## Crystals of space group I-42d that contain phosphorus: Young's modulus and band gap

For 9 crystals of space group I-42d that contain phosphorus we calculated the Young's modulus and band gap with r2SCAN, using VASP. The results are collected in the table below.

| crystal | Young's modulus (GPa) | band gap (eV) |
|---|---|---|
| CuPN2 | 284 | 2.163 |
| BeSnP2 | 134 | 1.224 |
| CdSiP2 | 110 | 1.615 |
| CdGeP2 | 100 | 1.237 |
| MgSiP2 | 99 | 1.620 |
| MgGeP2 | 92 | 1.735 |
| CdSnP2 | 82 | 0.783 |
| CdPbP2 | 68 | 0.000 |
| MgPbP2 | 66 | 0.751 |

Of the crystals considered, CuPN2 has the highest Young's modulus, at 284 GPa, whereas MgPbP2, at 66 GPa, has the lowest. A higher Young's modulus is, on the whole, accompanied by a larger band gap.

The comparison of BeSnP2 with MgGeP2 runs counter to this trend. Although BeSnP2 has the higher Young's modulus of the two (134 GPa against 92 GPa), its band gap is smaller (1.224 eV against 1.735 eV). The Young's modulus diminishes with each step down the group in the series CdSiP2 110 GPa, CdGeP2 100 GPa, CdSnP2 82 GPa, CdPbP2 68 GPa, in which all other elements are kept the same.